## Volume per atom and density of crystals that contain gallium

Below you'll find volume per atom and density of 10 crystals that contain gallium, as calculated with PBE+D3 in SIESTA 5.4.2. Mean atomic masses are taken from the formulas rather than calculated.

```
crystal              volume per atom (Å³)  density (g/cm³)  mean atomic mass (u)
Al2GaIn2Sb5 (R3m)                    32.3              4.9                 96.21
Ga4In2Sb4AsP (P3m1)                  29.1              5.2                 91.79
GaInSe2 (R3m)                        27.7              5.1                 85.62
Al3GaSb4 (P-43m)                     29.8              4.4                 79.71
Ga3In5Se5S3 (Pm)                     27.3              4.8                 79.64
AlGa4SbAs4 (I-4m2)                   24.7              4.9                 72.73
GaIn2P3 (Cm)                         24.4              4.5                 65.38
Ga2SeS (P6_3mc)                      23.9              4.4                 62.62
Al2GaInP4 (P-42m)                    22.1              3.4                 45.30
GaAlP2 (P-4m2)                       20.8              3.2                 39.66
```

For GaAlP2 the volume per atom is 20.8 Å³, the smallest in the set, whereas Al2GaIn2Sb5 reaches 32.3 Å³, the largest. Crystals with a larger volume per atom mostly have a higher mean atomic mass as well, though not in every case. Al3GaSb4 goes against this: its volume per atom is larger than that of Ga4In2Sb4AsP (29.8 Å³ against 29.1 Å³), yet its mean atomic mass is lower, 79.71 u against 91.79 u. Splitting the table, the 4 crystals that contain antimony average 29.0 Å³ in volume per atom, and the others 24.4 Å³.